A table of mean nearest-neighbour distance and formation energy for crystals of space group P-3m1 that contain ruthenium

This table summarizes mean nearest-neighbour distance and formation energy of 13 crystals of space group P-3m1 that contain ruthenium, as computed at the r2SCAN level with VASP. No calculation enters the mean atomic mass, which is fixed by the formula.

```
crystal,mean nearest-neighbour distance (Å),mean atomic mass (u),formation energy (eV/atom)
Ru3Mo2,2.67,99.02,0.1639
Al2Cu9Ru,2.48,60.58,-0.0151
IrRu6,2.64,114.09,-0.0155
RuMo2Si6,2.46,51.28,-0.0959
ZrRu2N3,2.16,55.90,-0.3548
Co2RuSi6,2.29,43.05,-0.3633
Nb4AlRuC2,2.34,65.46,-0.5348
Al3CoNiRu,2.47,49.94,-0.6754
Zr2AlRu3,2.67,85.44,-0.7776
Ti4Ru2CN,2.24,52.45,-0.9505
Ba3CaRu2Se9,2.69,91.00,-1.1065
Ba3CaRu2S9,2.57,62.85,-1.2382
Ba3CaRu2O9,2.15,53.21,-2.3338
```

- The largest mean nearest-neighbour distance in the table belongs to Ba3CaRu2Se9 (2.69 Å), the smallest to Ba3CaRu2O9 (2.15 Å).
- Where the mean nearest-neighbour distance is larger, the mean atomic mass is usually higher too.
- Compared with ZrRu2N3, Al3CoNiRu has a larger mean nearest-neighbour distance (2.47 Å versus 2.16 Å) and yet a lower mean atomic mass (49.94 u versus 55.90 u).